The following table covers 6 crystals that contain selenium. The volume per atom and formation energy given there were calculated in GPAW 26.7.0 with rSCAN.

```
crystal           volume per atom (Å³)  formation energy (eV/atom)
CuBSeS (P-4)                      15.4                     −0.3101
GeSnSe2 (P4/mmm)                  24.8                     −0.2317
MgZnSe2 (P3m1)                    24.4                     −1.1444
AlGaSe2 (I4/mcm)                  23.6                     −0.6924
CdSe (wurtzite)                   28.7                     −0.7499
AlGaSe5 (I-4)                     25.2                     −0.5678
```

- I see no clear relation between the volume per atom and the formation energy in this table.
- At 28.7 Å³, the volume per atom of CdSe is the largest in the table. That of CuBSeS, at 15.4 Å³, is the smallest.
- For GeSnSe2 and MgZnSe2, the volume per atom hardly differs (24.8 Å³ against 24.4 Å³), while the formation energy differs clearly (−0.2317 eV/atom against −1.1444 eV/atom).